The change in volume per atom, maximum atomic spin moment, maximum gap near the Fermi level and distance to the site's neighbours given here for 7 point defects in crystals that contain chlorine are calculated values (PBE+D3(BJ), the unnamed code).

```
crystal  crystal structure                                                               defect  change in volume (%)  max. spin moment of an atom (μB)  max. gap near the Fermi level (eV)  mean distance to neighbours (Å)
ZrPCl                 P3m1  O-doped, +2.4% biaxial strain in the (0001) plane, cell of 27 atoms                 -0.87                               0.1                                1.56                            2.119
CaMgCl4               C2/m                                            O-doped, cell of 36 atoms                 -0.66                               0.7                                4.07                            2.173
CdCl2                P-4m2                                           Cu-doped, cell of 24 atoms                 -2.22                               0.5                                2.20                            2.256
VBrCl                   Cm                                            S-doped, cell of 36 atoms                 -1.16                               2.3                                1.00                            2.328
HfNCl                 R-3m                    12.5% O, +1.6% biaxial strain in the (0001) plane                 -0.04                               0.3                                2.32                            2.389
HfTiCl8                 P2                                           Nb-doped, cell of 40 atoms                  0.68                               0.5                                2.33                            2.436
ScCl3                  R-3  S-doped, +1.5% biaxial strain in the (0001) plane, cell of 32 atoms                 -0.24                               0.6                                2.28                            2.555
```

Among the listed crystals, the maximum gap near the Fermi level is largest for O-doped CaMgCl4 (4.07 eV) and smallest for S-doped VBrCl (1.00 eV). With some exceptions, the crystals with a larger maximum gap near the Fermi level are also those with a larger change in volume per atom. O-doped CaMgCl4 and HfNCl with 12.5% O do not follow this trend. O-doped CaMgCl4 has the larger maximum gap near the Fermi level (4.07 eV against 2.32 eV), but its change in volume per atom is smaller (-0.66 % against -0.04 %).